This table gives 10 point defects in crystals that contain copper with their density of states near the Fermi level, change in volume per atom and distance to the site's neighbours, calculated in GPAW with r2SCAN.

| crystal | crystal structure | defect | DOS within 0.4 eV of the Fermi level (states/eV per atom) | change in volume (%) | mean distance to neighbours (Å) |
|---|---|---|---|---|---|
| CaCu5 | P6/mmm | 25% Ta | 0.49 | −3.377 | 3.0291 |
| Ga2Cu | P4/mmm | 25% Si | 0.24 | −1.123 | 2.6374 |
| SrCu2Sb2 | P4/nmm | 25% Cd | 0.39 | −0.017 | 2.6685 |
| CuPt | P3m1 | 16.7% Co | 0.64 | −0.012 | 2.6433 |
| LaCu2Sn2 | P4/nmm | 25% Sb | 0.28 | 0.050 | 2.6196 |
| Nb2AlCu | Pmmm | 25% Zn, +1% biaxial strain in the (001) plane | 0.55 | 0.678 | 2.8308 |
| In4CuAg | I422 | 25% Mg | 0.35 | 0.890 | 2.8950 |
| CuAsS | Pnma | 25% Zn | 0.10 | 2.198 | 2.3934 |
| Cu3Sn | P6_3/mmc | 16.7% Mn | 0.31 | 3.606 | 2.7430 |
| CaCuP | P6_3/mmc | 25% Cd | 0.20 | 7.006 | 2.5032 |

The density of states near the Fermi level of CuPt with 16.7% Co, 0.64 states/eV per atom, is the highest in the table. That of CuAsS with 25% Zn, 0.10 states/eV per atom, is the lowest. On the whole, distance to the site's neighbours follows density of states near the Fermi level: the higher the density of states near the Fermi level, the larger the distance to the site's neighbours, with exceptions. Compare CuPt with 16.7% Co and In4CuAg with 25% Mg. CuPt with 16.7% Co has a higher density of states near the Fermi level (0.64 states/eV per atom vs 0.35 states/eV per atom), but its distance to the site's neighbours is smaller: 2.6433 Å vs 2.8950 Å.